Listed are 6 crystals of space group C2/m together with their lattice parameter c and effective hole mass. The values were calculated in VASP with HSE06.

| crystal | c (Å) | hole mass (mₑ) |
|---|---|---|
| V2Zn2O7 | 5.00 | 1.9 |
| Sc5GaN6 | 5.46 | 0.4 |
| ZrHf2TiO8 | 4.78 | 2.1 |
| Nb2O5 | 3.97 | 1.9 |
| In2Ge2O7 | 4.95 | 1.4 |
| Ta2O5 | 5.89 | 1.2 |

With 2.1 mₑ, ZrHf2TiO8 shows the largest effective hole mass of the set, while Sc5GaN6, with 0.4 mₑ, shows the smallest. In general, a larger effective hole mass goes together with a smaller lattice parameter c in this set, although the relation is not strict. The tendency does not hold for V2Zn2O7 and In2Ge2O7. With an effective hole mass of 1.9 mₑ, V2Zn2O7 exceeds In2Ge2O7 (1.4 mₑ) in this respect, but its lattice parameter c of 5.00 Å is larger than that of In2Ge2O7, which is 4.95 Å.